The table lists gap between filled and empty levels and defect formation energy for 13 point defects in crystals that contain carbon. All values were calculated with PBE in VASP.

```
crystal     crystal structure                                                                                defect  gap between filled and empty levels (eV)  defect formation energy (eV)
ZrC               zinc blende                                                      O interstitial, cell of 33 atoms                                     0.000                        −1.837
SiSn3C4                 P-43m                                                      O interstitial, cell of 33 atoms                                     1.151                        −0.729
VSbC2                     R3m                                             C vacancy (4-fold site), cell of 27 atoms                                     0.000                        −0.528
NbGaC2                 P6_3mc                                                     Nb interstitial, cell of 33 atoms                                     0.000                         0.893
Si4Ge5Sn2C                 Cm                                                     Sn interstitial, cell of 25 atoms                                     0.079                         2.352
AlAuC2N4                 C2/m                                             N vacancy (site 1 of 2), cell of 23 atoms                                     0.000                         2.430
Al4C3                    C2/m  C vacancy (5-fold site), +1.2% biaxial strain in the (11-20) plane, cell of 27 atoms                                     0.017                         2.547
Si4SnC5                   R3m                                             C vacancy (site 4 of 5), cell of 39 atoms                                     0.374                         2.946
NaCNO                     R3m                                                           N vacancy, cell of 31 atoms                                     0.000                         3.407
SiC                  wurtzite                                                    C-on-Si antisite, cell of 36 atoms                                     2.240                         4.101
SiSnC2                  P-4m2                                                    C-on-Si antisite, cell of 32 atoms                                     1.072                         4.681
TiSiC2                    R3m                                                          Ti vacancy, cell of 27 atoms                                     0.000                         7.361
HfC                    P6_3mc                                            Hf vacancy (site 2 of 2), cell of 31 atoms                                     0.062                         7.492
```

Crystals that contain silicon, 6 of them, have a mean gap between filled and empty levels of 0.819 eV. The remaining ones have a mean of 0.011 eV. In this table, the defect formation energy does not clearly track the gap between filled and empty levels. Each defect is neutral. Its energy assumes atoms are exchanged with the pure elements.